Films with (11-20) faces: ionisation energy, minimum direct gap and mean nearest-neighbour distance

This table gathers the ionisation energy, minimum direct gap and mean nearest-neighbour distance of 12 films with (11-20) faces, all computed at the PBE level with VASP.

| crystal | crystal structure | film | ionisation energy (eV) | minimum direct gap (eV) | mean nearest-neighbour distance (Å) |
|---|---|---|---|---|---|
| TiHgN2(11-20) | P3m1 | 3.4 Å | 4.430 | 1.7 | 1.8741 |
| Sc3AlN4(11-20) | R-3m | 7.8 Å | 3.372 | 0.3 | 2.0812 |
| GaP(11-20) | R-3m | 3.9 Å | 5.024 | 0.9 | 2.2638 |
| AlP(11-20) | wurtzite | 7.8 Å | 5.859 | 1.9 | 2.3356 |
| Al5As3P2(11-20) | R3m | 4.0 Å | 5.786 | 2.2 | 2.3551 |
| ZnCd2SeS2(11-20) | P3m1 | 4.1 Å | 5.983 | 2.2 | 2.4066 |
| Ga4As3P(11-20) | R3m | 10.1 Å | 5.001 | 1.0 | 2.4313 |
| Li2ZnCdP2(11-20) | R3m | 6.3 Å | 4.360 | 1.0 | 2.4844 |
| Al3In2SbAs4(11-20) | R3m | 8.5 Å | 5.069 | 1.2 | 2.5252 |
| AlInSbAs(11-20) | R3m | 3.9 Å | 4.957 | 1.3 | 2.5528 |
| MgTe(11-20) | wurtzite | 11.5 Å | 5.844 | 2.6 | 2.7711 |
| BaYbPBr(11-20) | R3m | 4.4 Å | 3.393 | 1.3 | 2.8264 |

As a rule, though not without exceptions, the ionisation energy rises with the minimum direct gap. The trend fails for BaYbPBr(11-20) against GaP(11-20): BaYbPBr(11-20) leads in minimum direct gap (1.3 eV against 0.9 eV), but its ionisation energy is lower (3.393 eV against 5.024 eV). Of all the entries, MgTe(11-20) shows the largest minimum direct gap and Sc3AlN4(11-20) the smallest: 2.6 eV against 0.3 eV.